# Crystals that contain antimony: calculated density and effective electron mass

Using VASP 6.6.1 with PBE, the density and effective electron mass were calculated for 8 crystals that contain antimony, and the table below presents them side by side.

```
crystal,density (g/cm³),electron mass (mₑ)
Cs4Sb3AsP2 (Cm),3.71,0.65
Al4SbAs3 (Pmm2),3.76,0.16
Al6InSb7 (R3m),4.31,0.06
Al2InSbAs2 (Imm2),4.43,0.04
Si3Sb4O12 (I-43d),4.45,1.42
Si4BiSb3O14 (R-3m),6.33,0.39
PbSbAsO6 (P312),6.47,0.37
TaSbN2O (Fmmm),8.67,0.22
```

Si3Sb4O12 stands out with an effective electron mass of 1.42 mₑ, the largest in the table, while the effective electron mass of Al2InSbAs2, at 0.04 mₑ, is the smallest. In this table, the density and the effective electron mass show no clear relation to each other. A mean effective electron mass of 0.09 mₑ is found for the 3 crystals that contain aluminium, against 0.61 mₑ for all the rest.